# Computed maximum shift of a host atom and outward shift of the neighbours of point defects in crystals that contain gallium

The table lists the maximum shift of a host atom and outward shift of the neighbours of 9 point defects in crystals that contain gallium, which we calculate with PBEsol in VASP.

\begin{tabular}{lrrrr}
\hline
crystal & crystal structure & defect & max. shift of a host atom (Å) & mean outward shift of neighbours (Å) \\
\hline
Al2GaAs2P & P3m1 & Ga-on-Al antisite (next to 1 As and 3 P), cell of 24 atoms & 0.007 & 0.0 \\
Al2GaN3 & P3m1 & Ga-on-Al antisite (site 1 of 2), cell of 24 atoms & 0.047 & 0.0 \\
Al5GaN6 & P3m1 & N vacancy (site 6 of 6), cell of 47 atoms & 0.081 & 0.0 \\
AlGaIn2N4 & Pc & In-on-Ga antisite, cell of 32 atoms & 0.156 & 0.2 \\
GaInN2 & P3m1 & N vacancy (next to 1 Ga and 3 In), +1.5\% biaxial strain in the (0001) plane, cell of 31 atoms & 0.167 & 0.0 \\
GaAlSb2 & P3m1 & Ga vacancy (site 2 of 3), cell of 35 atoms & 0.400 & -0.4 \\
AlGa2In3P6 & Pm & Ga vacancy (site 2 of 2), cell of 23 atoms & 0.421 & -0.2 \\
Ga2In5P7 & Imm2 & In vacancy (site 3 of 3), cell of 27 atoms & 0.763 & -0.5 \\
Ga5SbAsP3 & R3m & Ga vacancy (site 5 of 5), cell of 29 atoms & 2.034 & -0.5 \\
\hline
\end{tabular}

In most cases a larger outward shift of the neighbours comes with a smaller maximum shift of a host atom. The In-on-Ga antisite in AlGaIn2N4 departs from this tendency. Its outward shift of the neighbours is larger than that of the Ga-on-Al antisite in Al2GaAs2P (0.2 Å against 0.0 Å), but its maximum shift of a host atom is larger (0.156 Å against 0.007 Å). Grouping the 6 crystals that contain aluminium gives a mean maximum shift of a host atom of 0.185 Å. Outside this group the mean is 0.988 Å. Among the crystals, the Ga vacancy in Ga5SbAsP3 reaches the largest maximum shift of a host atom with 2.034 Å, while the Ga-on-Al antisite in Al2GaAs2P shows the smallest maximum shift of a host atom with 0.007 Å.